I ran 11 crystals that contain aluminium through the unnamed plane-wave code at the r2SCAN+D3(BJ) level. The table gives their effective electron mass, minimum direct gap, volume per atom and density.

```
crystal               structure  electron mass (mₑ)  minimum direct gap (eV)  volume per atom (Å³)  density (g/cm³)
Al2GaB3N6                 P-6m2                0.87                     2.05                 12.48              2.7
LaAlO3         cubic perovskite                0.54                     4.14                 10.77              6.6
Al4Se3S3                   P2/m                0.31                     1.20                 20.05              3.7
AlGaIn4P6                    Cm                0.13                     1.50                 23.54              4.4
AlAuF4                     Cmmm                0.81                     1.24                 13.82              6.0
ScAlIn2O6                    Cm                0.34                     3.17                 11.68              5.7
AlGa2As3                   P3m1                0.08                     1.38                 22.47              4.8
Al4GaN5                    R-3m                0.44                     5.01                  8.37              4.9
AlGa2BP4                   Pmm2                0.34                     1.78                 21.58              2.9
AlGa2In3Se3S3                Cm                0.20                     1.28                 25.37              4.6
LaYAl2O6                  I-42m                0.62                     4.18                 10.41              6.0
```

Crystals with a larger minimum direct gap mostly have a smaller volume per atom. It's a tendency, not a rule. AlGaIn4P6 and Al4Se3S3 go against this. AlGaIn4P6 has the larger minimum direct gap of the two (1.50 eV against 1.20 eV), but its volume per atom is larger: 23.54 Å³ against 20.05 Å³. AlGa2As3 does not follow the tendency either, compared with AlAuF4. Its minimum direct gap is larger, at 1.38 eV against 1.24 eV. Its volume per atom is larger, though, at 22.47 Å³ against 13.82 Å³. AlGa2In3Se3S3 has the largest volume per atom, at 25.37 Å³. Al4GaN5 has the smallest, at 8.37 Å³.